For each of 8 films that contain tellurium, the following table gives the electron affinity, ionisation energy and band gap as calculated with PBE in GPAW 26.7.0. For every crystal, the structure entering these calculations had first been relaxed with PBEsol.

```
crystal           crystal structure    film  electron affinity (eV)  ionisation energy (eV)  band gap (eV)
In2TeS(100)                  Pmn2_1   8.4 Å                    4.37                   5.305           0.93
InAuTe2(11-20)                  R3m   6.8 Å                    4.21                   4.528           0.32
MgHg2Te2S(100)                 Imm2   4.5 Å                    4.11                   5.229           1.11
SnPbTeSe(11-20)                 R3m   6.6 Å                    4.00                   4.366           0.36
Pb3TeSe2(010)                P2_1/m   8.8 Å                    3.77                   4.700           0.93
ZnCdTeSe(11-20)                P3m1   6.4 Å                    3.63                   5.580           1.95
ZnTe(110)               zinc blende  15.0 Å                    3.36                   5.093           1.73
Bi2Sb2Te3S3(010)                 Cm   4.1 Å                    3.23                   4.700           1.47
```

Across the table, the electron affinity ranges from 3.23 eV for Bi2Sb2Te3S3(010) to 4.37 eV for In2TeS(100). Moving to entries with a larger electron affinity, one usually finds that the band gap is smaller. Compared with Bi2Sb2Te3S3(010), ZnCdTeSe(11-20) has a larger electron affinity (3.63 eV vs. 3.23 eV) and still a larger band gap (1.95 eV vs. 1.47 eV), contrary to the trend.